The elastic constant C11 and birefringence in this table belong to 10 crystals of space group R3c that contain oxygen and result from calculations with PBE in VASP.

| crystal | C11 (GPa) | birefringence, extraordinary less ordinary index |
|---|---|---|
| MgTiO3 | 298.28 | −0.1329 |
| LiNbO3 | 185.12 | −0.0634 |
| NaNbO3 | 191.51 | −0.0939 |
| ScInO3 | 274.72 | −0.0711 |
| AlInO3 | 351.50 | −0.0660 |
| LuYO3 | 269.87 | −0.0572 |
| LuGaO3 | 279.62 | −0.0390 |
| LiTaO3 | 222.70 | 0.0222 |
| HfZnO3 | 287.72 | −0.0279 |
| ScAlO3 | 362.06 | −0.0613 |

The elastic constant C11 goes up and down with no clear dependence on the birefringence. The elastic constant C11 ranges from 185.12 GPa for LiNbO3 up to 362.06 GPa for ScAlO3.